Transverse speed of sound and linear thermal expansion coefficient at 300 K of crystals that contain hafnium

Using VASP with PBEsol, we calculated the transverse speed of sound and linear thermal expansion coefficient at 300 K for 16 crystals that contain hafnium. The table shows what came out.

```
crystal              transverse speed of sound (km/s)  linear thermal expansion at 300 K (×10⁻⁶/K)
HfRh3 (Cu3Au type)                              3.031                                            8
HfS2 (Fd-3m)                                    2.272                                           10
Hf4Si3GeS4 (I-42m)                              3.438                                            8
HfNi2 (cubic Laves)                             2.705                                           13
HfSi (Cmcm)                                     3.093                                            7
Sc3HfB8 (P6/mmm)                                6.244                                            5
ZrHf2C2N (I4mm)                                 4.233                                            6
YHf2B6 (R-3m)                                   4.983                                            5
HfInCu2 (Heusler)                               2.247                                           12
HfGeO4 (I4_1md)                                 3.596                                            4
HfPt (Cmcm)                                     1.907                                            7
HfTaB4 (Pmmm)                                   4.500                                            6
HfSnSe4 (I-4)                                   1.159                                           18
Hf4C3N (Pm-3m)                                  3.957                                            6
HfTaNbC3 (I4mm)                                 4.265                                            6
HfAlPd2 (P6_3/mmc)                              2.388                                            9
```

Of the crystals in the table, Sc3HfB8 has the highest transverse speed of sound, at 6.244 km/s, and HfSnSe4 has the lowest transverse speed of sound, at 1.159 km/s. As a rule of thumb for this table, the transverse speed of sound is lower in crystals whose linear thermal expansion coefficient at 300 K is larger. HfNi2 and HfPt go against this. Although HfNi2 has the larger linear thermal expansion coefficient at 300 K of the two, 13 ×10⁻⁶/K against 7 ×10⁻⁶/K, its transverse speed of sound is higher, 2.705 km/s against 1.907 km/s.